What follows are calculated effective electron mass, band gap and formation energy for 15 crystals of space group R-3 that contain oxygen. I did the calculations in CP2K 2026.2 at the PBE level. Keep in mind that the mean atomic mass is not a computed result. It is fixed by the composition.

| crystal | electron mass (mₑ) | mean atomic mass (u) | band gap (eV) | formation energy (eV/atom) |
|---|---|---|---|---|
| Na2TaSbO6 | 0.461 | 44.5 | 2.599 | -2.01 |
| MgCu2Si2O6 | 0.598 | 27.6 | 1.224 | -1.76 |
| Li2NbSbO6 | 0.665 | 32.5 | 2.516 | -1.97 |
| La2SnPbO6 | 1.052 | 70.0 | 2.555 | -2.25 |
| Na2MgSi2O6 | 0.430 | 20.2 | 3.118 | -2.29 |
| ScGaIn2O6 | 0.249 | 44.0 | 2.050 | -2.05 |
| La4Ti3O12 | 1.671 | 46.9 | 2.989 | -3.30 |
| La4Hf3O12 | 1.273 | 67.5 | 4.403 | -3.52 |
| CdSnO3 | 0.135 | 55.8 | 0.742 | -1.32 |
| LuScB2O6 | 1.940 | 33.8 | 4.386 | -3.02 |
| TaNbAg2O6 | 0.456 | 58.6 | 1.514 | -1.94 |
| Li2TaNbO6 | 0.628 | 38.4 | 2.781 | -2.65 |
| Na2Sr6BiSbO12 | 0.526 | 49.7 | 1.808 | -2.16 |
| La4Zr3O12 | 1.364 | 53.8 | 3.972 | -3.42 |
| YScB2O6 | 1.798 | 25.1 | 4.482 | -3.04 |

LuScB2O6 comes out on top in effective electron mass at 1.940 mₑ, while CdSnO3 sits at the bottom with 0.135 mₑ. Where the effective electron mass is larger, the formation energy is mostly lower. I'd point out Li2NbSbO6 and Na2MgSi2O6 as a counterexample. Li2NbSbO6 has an effective electron mass of 0.665 mₑ and Na2MgSi2O6 one of 0.430 mₑ, while their formation energies are -1.97 eV/atom and -2.29 eV/atom, so the formation energy of Li2NbSbO6 is higher. I averaged the effective electron mass separately: 1.340 mₑ for the 4 crystals that contain lanthanum, and 0.717 mₑ for the rest. For the series La4Ti3O12 1.671 mₑ, La4Zr3O12 1.364 mₑ, La4Hf3O12 1.273 mₑ, the effective electron mass decreases at each step down the group.

With PBE, calculated band gaps tend to come out smaller than measured ones.